**Computed longitudinal speed of sound, Debye temperature, Poisson's ratio and Young's modulus of crystals that contain gallium**

For 10 crystals that contain gallium we compute the longitudinal speed of sound, Debye temperature, Poisson's ratio and Young's modulus with GFN1-xTB in tblite. The table gives the values.

```
crystal	longitudinal speed of sound (km/s)	elastic Debye temperature (K)	Poisson's ratio	Young's modulus (GPa)
Al2Ga4As5P (C222)	4.78	306	0.29	78.5
Al3Ga2InP6 (Cm)	6.06	392	0.28	91.6
Al5GaAsP5 (Pmm2)	6.50	427	0.28	92.4
AlGa2As3 (C222_1)	4.57	288	0.29	73.9
Al2Ga4SbAs5 (P3m1)	4.22	233	0.35	52.0
Al4Ga4As3P5 (Cm)	5.56	367	0.27	88.3
Al2Ga2SbAs2P (Ama2)	4.74	282	0.32	68.1
Ga3InSbP3 (R3m)	4.84	287	0.32	75.2
AlGa6Sb2As5 (Cm)	4.27	261	0.30	69.1
GaInAs2 (P3m1)	3.83	201	0.37	46.6
```

- The Debye temperature and the Young's modulus tend to move together: where the Debye temperature is higher, the Young's modulus is usually higher too.
- A case that does not fit is the comparison of AlGa2As3 (Debye temperature 288 K, Young's modulus 73.9 GPa) with Ga3InSbP3 (Debye temperature 287 K, Young's modulus 75.2 GPa), where the higher Debye temperature is accompanied by a lower Young's modulus.
- Al5GaAsP5 gives the highest Young's modulus, 92.4 GPa. At the other end, GaInAs2 gives 46.6 GPa.